**Computed elastic constant C33 and bulk modulus of crystals of space group I-4 that contain tellurium**

The table lists 11 crystals of space group I-4 that contain tellurium with their elastic constant C33 and bulk modulus, calculated with PBEsol in VASP. Unlike the other columns, the mean atomic mass comes directly from the formula, not from the calculations.

```
crystal     C33 (GPa)  mean atomic mass (u)  bulk modulus (GPa)
ZnGa2Te4        55.10                102.18                34.9
CaIn2Te4        12.15                111.45                17.5
BeTeO4          39.37                 33.43                22.0
ZnAl2Te4        52.49                 89.96                34.4
Ga2HgTe4        47.69                121.49                30.9
LiGaHg2Te4      46.76                123.53                35.0
Cd5Te4Se        54.77                115.14                43.5
Tl2CuAgTe4      55.75                136.32                43.1
ZnIn2Te4        42.77                115.06                29.3
GaInAg2Te4      59.02                113.84                46.8
GaAgHg2Te4      57.54                136.15                45.4
```

A higher elastic constant C33 tends to go with a higher bulk modulus in this table. The tendency does not hold for ZnAl2Te4 and LiGaHg2Te4. Although ZnAl2Te4 has the higher elastic constant C33, 52.49 GPa compared with 46.76 GPa, its bulk modulus of 34.4 GPa is lower than the 35.0 GPa of LiGaHg2Te4. Averaged over the 3 crystals that contain silver, the elastic constant C33 is 57.44 GPa. For the remaining crystals the mean is 43.89 GPa. Of all entries, GaInAg2Te4 has the highest elastic constant C33 (59.02 GPa) and CaIn2Te4 has the lowest (12.15 GPa). One element descends its group in the series ZnAl2Te4 52.49 GPa, ZnGa2Te4 55.10 GPa, ZnIn2Te4 42.77 GPa, yet the elastic constant C33 goes up and down rather than steadily one way.